**Computed bulk modulus, formation energy and maximum zone-centre phonon frequency without LO shift of selected crystals of space group Amm2**

The table lists the bulk modulus, formation energy and maximum zone-centre phonon frequency without LO shift of 11 crystals of space group Amm2, calculated with SevenNet-0 in SevenNet. Mean atomic masses are given for reference and were obtained from the formulae, not from the calculations.

| crystal | bulk modulus (GPa) | formation energy (eV/atom) | mean atomic mass (u) | max. phonon at Γ, no LO shift (cm⁻¹) |
|---|---|---|---|---|
| Ag2Au2TeSe | 28 | −0.02 | 136 | 175.40 |
| Ge4Sn3Pb | 42 | 0.09 | 107 | 187.64 |
| Mg2SeSO8 | 59 | −1.71 | 24 | 1129.22 |
| Al4As3P | 77 | −0.53 | 45 | 372.14 |
| Li4TaAlO6 | 82 | −2.52 | 28 | 824.23 |
| Zr3HfS8 | 116 | −1.39 | 59 | 317.35 |
| BaCaSn2O6 | 130 | −2.19 | 51 | 682.09 |
| HfTiSi4 | 131 | −0.59 | 56 | 359.39 |
| CoCu2Mo | 182 | 0.19 | 70 | 284.76 |
| Hf5TaN6 | 298 | −1.66 | 96 | 637.65 |
| TiTa2N3 | 319 | −1.22 | 75 | 571.86 |

Values of the formation energy range from −2.52 eV/atom for Li4TaAlO6 to 0.19 eV/atom for CoCu2Mo. On the whole, the maximum zone-centre phonon frequency without LO shift is lower where the formation energy is higher, although the tendency is not strict. The tendency does not hold for Al4As3P compared with Zr3HfS8. With formation energy values of −0.53 eV/atom and −1.39 eV/atom, their maximum zone-centre phonon frequencies without LO shift are 372.14 cm⁻¹ and 317.35 cm⁻¹, so the maximum zone-centre phonon frequency without LO shift of Al4As3P is higher. A mean formation energy of −2.14 eV/atom is obtained for the 3 crystals that contain oxygen, compared with −0.64 eV/atom for the rest.